Maximum zone-centre phonon frequency without LO shift, minimum optical phonon frequency and lattice parameter c for a set of crystals of space group R-3c

For 8 crystals of space group R-3c, the maximum zone-centre phonon frequency without LO shift, minimum optical phonon frequency and lattice parameter c were calculated with CHGNet 0.3.0, using the chgnet package, and the results are collected in the following table. Unlike the other quantities, the mean atomic mass is not calculated but derived from the chemical formula.

```
crystal    max. phonon at Γ, no LO shift (cm⁻¹)  min. optical phonon at Γ (cm⁻¹)  mean atomic mass (u)  c (Å)
Ga2S3                                       297                           -87.74                  47.1  16.56
ScBO3                                      1119                           141.75                  20.8  15.53
CoCO3                                      1092                            67.46                  23.8  15.32
FeBO3                                      1042                           140.75                  22.9  14.77
GaBO3                                      1086                           172.20                  25.7  14.48
AlBO3                                      1113                           251.71                  17.2  13.85
Sr3CoIrO6                                   565                            78.68                  55.5  11.25
Sr3FeIrO6                                   505                            69.88                  55.2  11.23
```

AlBO3 stands at the upper end of the range, with a minimum optical phonon frequency of 251.71 cm⁻¹, and Ga2S3 at the lower end, with -87.74 cm⁻¹. In general, the maximum zone-centre phonon frequency without LO shift increases with the minimum optical phonon frequency, although the correspondence is not strict. FeBO3 departs from this tendency. Its minimum optical phonon frequency is higher than that of CoCO3 (140.75 cm⁻¹ against 67.46 cm⁻¹), yet its maximum zone-centre phonon frequency without LO shift is lower (1042 cm⁻¹ against 1092 cm⁻¹). Separating out the 4 crystals that contain boron gives a mean minimum optical phonon frequency of 176.60 cm⁻¹ for this group and 32.07 cm⁻¹ for the others. A negative phonon frequency in the table stands for an imaginary one. It follows that the corresponding structure is not stable in this form.